### Calculated elastic constant C12, volume per atom, elastic constant C11 and elastic constant C13 of crystals that contain copper

We look at 10 crystals that contain copper in this table. The columns hold the elastic constant C12, volume per atom, elastic constant C11 and elastic constant C13. Every value was calculated with the unnamed code using PBEsol.

```
crystal     structure  C12 (GPa)  volume per atom (Å³)  C11 (GPa)  C13 (GPa)
Nb2CuRu        P4/mmm        173                15.143      272.5      189.0
Cu2AgPt          P4mm        124                13.564      250.1      167.0
ScCu2N2Cl       P-6m2         91                12.559      198.4       93.5
TiAlCuAg         P4mm         87                14.736      184.8      118.1
Ti3TaCu2       P4/mmm        102                14.958      184.4      139.9
Al5Cu          I4/mcm         52                16.121      139.3       63.1
LiCuS        P4_2/mmc         43                13.901      128.2       55.9
Ga3CuP2Te2      P-4m2         30                23.239      124.2       52.6
ZnCuS2           P3m1         68                17.979      121.0       59.2
CaCu2          I4/mmm         66                17.501       85.3       39.0
```

Start with the extremes. Ga3CuP2Te2 has the largest volume per atom in the table, at 23.239 Å³. ScCu2N2Cl has the smallest, at 12.559 Å³. The volume per atom and the elastic constant C11 tend to move in opposite directions in this table. A crystal with a larger volume per atom will most often have a lower elastic constant C11. A few may break the pattern. The trend does not hold for every pair. Compare Nb2CuRu with LiCuS. The volume per atom of Nb2CuRu is 15.143 Å³, that of LiCuS is 13.901 Å³. But the elastic constant C11 of Nb2CuRu is higher, at 272.5 GPa against 128.2 GPa. A similar volume per atom does not mean a similar elastic constant C11. Nb2CuRu and Ti3TaCu2 show this. The volume per atom is 15.143 Å³ against 14.958 Å³, but the elastic constant C11 is 272.5 GPa against 184.4 GPa.